We report here the volume per atom, elastic constant C13 and estimated Vickers hardness of 9 crystals that contain gallium, each calculated with r2SCAN in the unnamed plane-wave code.

```
crystal,structure,volume per atom (Å³),C13 (GPa),estimated Vickers hardness (GPa)
AlGa3Sb4,P-4m2,28.991,38.1,5
Ga6Sb3As2P,P3m1,25.337,28.1,6
GaIn2P3,P3m1,23.913,39.2,6
GaAlAs2,P-4m2,22.826,52.8,7
Ga3As2P,P3m1,21.886,34.3,8
GaAlP2,P3m1,20.426,39.5,8
GaBP2,P3m1,15.785,39.2,13
AlGa2In3N6,P3m1,13.279,98.5,11
GaAlN2,P3m1,10.895,98.5,18
```

For the 5 entries that contain phosphorus, the mean elastic constant C13 is 36.1 GPa, against 72.0 GPa for the others. Crystals with a higher elastic constant C13 tend to have a smaller volume per atom. For GaAlAs2 and GaBP2, the trend does not hold: the elastic constant C13 is 52.8 GPa for GaAlAs2 and 39.2 GPa for GaBP2, whereas the volume per atom is 22.826 Å³ and 15.785 Å³, respectively, so the volume per atom of GaAlAs2 is larger.